I calculated the formation energy and volume per atom for 11 crystals of space group P3m1 with vdW-DF-cx, using SIESTA, and list the results below. The mean atomic mass is not a calculated result but follows directly from the formula.

| crystal | formation energy (eV/atom) | volume per atom (Å³) | mean atomic mass (u) |
|---|---|---|---|
| Ti2V3MoN6 | -1.5273 | 9.117 | 36 |
| ZnCdO2 | -1.4047 | 13.892 | 52 |
| Zr2TiTa2Se10 | -1.1055 | 22.894 | 92 |
| Zn5CdSe6 | -0.5875 | 23.491 | 76 |
| GaInSe2 | -0.5401 | 27.775 | 86 |
| Zn2NCl | -0.4784 | 16.509 | 45 |
| SrCdSnH2 | -0.4021 | 18.606 | 64 |
| TiPt4Te6Se4 | -0.3639 | 23.643 | 127 |
| Pt4Te3Se3S2 | -0.3361 | 21.264 | 122 |
| PtMoTeSe3 | -0.2765 | 21.526 | 109 |
| In2Au3SnBi3 | -0.0252 | 26.789 | 174 |

I see a general tendency for mean atomic mass and formation energy to increase together. Zr2TiTa2Se10 and Zn2NCl go against this: Zr2TiTa2Se10 has the higher mean atomic mass of the two (92 u against 45 u), yet its formation energy is lower (-1.1055 eV/atom against -0.4784 eV/atom). Mean formation energy: -0.9989 eV/atom for the 3 crystals that contain titanium, -0.5063 eV/atom for the rest.